# Computed maximum atomic spin moments of crystals of two elements

This entry records maximum atomic spin moments of 9 crystals of two elements. The values were calculated with WC, using SIESTA. Relaxation of the structures had been done with r2SCAN, ahead of the calculations listed here. The mean atomic mass was not calculated but followed from the formula.

```
crystal  structure  mean atomic mass (u)  max. spin moment of an atom (μB)
CrTe     NiAs type                 89.80                               3.9
MnO       P4_2/mmc                 35.47                               3.5
Cr2O3         R-3c                 30.40                               2.6
FeTe     NiAs type                 91.72                               2.5
Fe3C          Pnma                 44.89                               2.2
Ta7Fe6        R-3m                123.21                               1.5
VO2           Pbca                 27.65                               1.0
VO2         rutile                 27.65                               1.0
Al2Os         Immm                 81.40                               0.0
```

The maximum atomic spin moment ranged from 0.0 μB for Al2Os to 3.9 μB for CrTe. In this set, mean atomic mass and maximum atomic spin moment appeared unrelated.